**Data set: density and mean nearest-neighbour distance of crystals that contain bismuth**

The table below gives calculated density and mean nearest-neighbour distance for 13 crystals that contain bismuth, obtained with SevenNet-0 as implemented in SevenNet 0.13.0. Please note that the mean atomic mass is fixed by the formula alone and is not one of the calculated quantities.

\begin{tabular}{lrrrr}
\hline
crystal & structure & mean atomic mass (u) & density (g/cm³) & mean nearest-neighbour distance (Å) \\
\hline
Tl6BiSb5 & P-4m2 & 170.3 & 7.1 & 2.95 \\
AlIn2Bi3 & P3m1 & 147.3 & 6.4 & 2.90 \\
Rb3Bi & Fm-3m & 116.3 & 4.1 & 3.94 \\
RbK2BiI6 & Fm-3m & 113.4 & 3.4 & 3.41 \\
Ba2Na4SrCaBi4 & C2/m & 110.9 & 5.4 & 3.26 \\
K4AgAuBi2 & C2/m & 109.9 & 5.1 & 3.23 \\
AlInBiP & R3m & 95.4 & 5.3 & 2.52 \\
KBiS2 & P4/mmm & 78.0 & 4.9 & 2.90 \\
RuBiO3 & R3m & 71.6 & 8.6 & 2.09 \\
La2TiBiO6 & P4/mmm & 63.1 & 6.9 & 2.17 \\
BiFeO3 & R3m & 62.6 & 7.7 & 2.01 \\
RbBiF4 & R-3m & 61.7 & 5.4 & 2.42 \\
TiBiO3 & R3m & 61.0 & 7.7 & 2.05 \\
\hline
\end{tabular}

- As a rule, though not without exception, a higher density is accompanied by a smaller mean nearest-neighbour distance in this set.
- The trend does not hold for Tl6BiSb5 and RbBiF4. Although Tl6BiSb5 has the higher density of the two (7.1 g/cm³ versus 5.4 g/cm³), its mean nearest-neighbour distance of 2.95 Å is larger than that of RbBiF4 (2.42 Å).
- A further case is Ba2Na4SrCaBi4, whose density (5.4 g/cm³) is higher than that of KBiS2 (4.9 g/cm³) but whose mean nearest-neighbour distance (3.26 Å) is larger than that of KBiS2 (2.90 Å).
- The highest density in the table belongs to RuBiO3 (8.6 g/cm³), and the lowest to RbK2BiI6 (3.4 g/cm³).